What follows are 7 crystals that contain gallium with their formation energy, effective hole mass and band gap. Every value comes from our own PBE calculations in GPAW.

```
crystal       structure  formation energy (eV/atom)  hole mass (mₑ)  band gap (eV)
Al4GaAs5           Imm2                      -0.457           0.194          1.382
Al3GaSbAs3          R3m                      -0.356           0.149          0.593
Al3Ga3SbAs5          Cm                      -0.355           0.120          0.404
ScAl2GaS6            R3                      -1.098           0.873          1.706
Ga4Tl4TeSe6S       Amm2                      -0.539           0.703          0.556
Sc2GaInS6            Cm                      -1.202           0.770          1.540
GaCdS2Cl           P2/m                      -0.549           0.840          0.696
```

Where the formation energy is higher, the band gap is usually smaller. Take Al4GaAs5 (formation energy -0.457 eV/atom, band gap 1.382 eV) and Ga4Tl4TeSe6S (formation energy -0.539 eV/atom, band gap 0.556 eV). The first has the higher formation energy, but its band gap is larger, which goes against the trend.

Band gaps calculated with PBE are usually smaller than measured ones.